## Table of mean nearest-neighbour distance and formation energy for crystals that contain tungsten

The table lists mean nearest-neighbour distance and formation energy for 9 crystals that contain tungsten. All values were calculated at the PET-OMat-S level with UPET.

```
crystal   structure  mean nearest-neighbour distance (Å)  formation energy (eV/atom)
Ti2VW2N5       I4mm                                2.091                     −0.9004
WN         P6_3/mmc                                2.185                     −0.2808
AlW4S8        F-43m                                2.334                     −0.7379
V2Co9W          R3m                                2.462                     −0.1445
Sr2CuWS6      Fm-3m                                2.579                     −0.8183
MnW            Cmmm                                2.584                      0.1119
V2Ir9W          R3m                                2.680                     −0.4632
Ti3W           P2/m                                2.708                      0.0043
TaRu2W      Heusler                                2.724                      0.0734
```

The highest formation energy in the table belongs to MnW, at 0.1119 eV/atom. The lowest belongs to Ti2VW2N5, at −0.9004 eV/atom. The formation energy tends to follow the mean nearest-neighbour distance. Higher values of one mostly come with higher values of the other. Compare Sr2CuWS6 (mean nearest-neighbour distance 2.579 Å, formation energy −0.8183 eV/atom) with WN (mean nearest-neighbour distance 2.185 Å, formation energy −0.2808 eV/atom). Here the crystal with the larger mean nearest-neighbour distance has the lower formation energy. V2Ir9W and V2Co9W are another exception. V2Ir9W has the larger mean nearest-neighbour distance, with 2.680 Å against 2.462 Å. Yet its formation energy is lower, with −0.4632 eV/atom against −0.1445 eV/atom.